The table lists the band gaps of 6 crystals that contain gallium, calculated with PW91 in GPAW 26.7.0 with local orbitals. The geometries come from an earlier relaxation with PBE. The column for mean atomic mass is derived from the formula rather than from the calculations.

```
crystal     structure  band gap (eV)  mean atomic mass (u)
ScAlGa4As6         Cm          0.544                    67
Ga3InSbP3        Pmm2          0.000                    67
Ga3InSbAs3       Pmm2          0.000                    84
Ga3InSbN3        Pmm2          0.000                    61
ScGa2As3           Cm          0.523                    68
AlGa2As3           Cm          0.481                    65
```

On average, the band gap is 0.000 eV for the 3 crystals that contain indium and 0.516 eV for the rest. No consistent pattern links the mean atomic mass to the band gap in these data.